# Calculated densities for crystals of space group P4/mmm

Using Quantum ESPRESSO 7.5 with PBEsol, the densities were calculated for 9 crystals of space group P4/mmm. The table below shows what came out. The mean atomic mass is given for reference. It follows from the formula and is not something the calculations produce.

| crystal | mean atomic mass (u) | density (g/cm³) |
|---|---|---|
| TiPt | 121.47 | 13.164 |
| NiAg | 83.28 | 10.262 |
| Pb2TeSe | 155.24 | 8.350 |
| NbAl2Ni9 | 56.26 | 8.337 |
| SrPbTe2 | 137.50 | 6.554 |
| La6ZnInC2 | 103.77 | 6.346 |
| Mg2ZnPd | 55.10 | 5.685 |
| AlBN2 | 16.45 | 3.912 |
| Na2AgN | 41.96 | 2.990 |

As a rule, crystals with a higher mean atomic mass also have a higher density, though the rule does not hold in every case. One exception is given by SrPbTe2 and NiAg, with values of mean atomic mass of 137.50 u and 83.28 u and values of density of 6.554 g/cm³ and 10.262 g/cm³. Here the crystal with the higher mean atomic mass, SrPbTe2, has the lower density.

Why is SrPbTe2 the less dense of the two, even though its atoms are heavier? The answer is the room they take up. The volume per atom is 34.84 Å³ for SrPbTe2, against 13.48 Å³ for NiAg. Density is the mean atomic mass divided by the volume per atom, so the extra room more than makes up for the heavier atoms. A second exception appears when we compare Pb2TeSe with TiPt. The mean atomic mass of Pb2TeSe is 155.24 u, against 121.47 u for TiPt, yet its density of 8.350 g/cm³ is lower than the 13.164 g/cm³ of TiPt. At first it may seem odd that Pb2TeSe is less dense than TiPt while having heavier atoms. The explanation lies in the space each atom occupies: 30.87 Å³ in Pb2TeSe against 15.32 Å³ in TiPt. Since density is mean atomic mass over volume per atom, this is enough to make Pb2TeSe the less dense crystal. Among these crystals, the density is highest for TiPt, where it reaches 13.164 g/cm³. It is lowest for Na2AgN, at 2.990 g/cm³.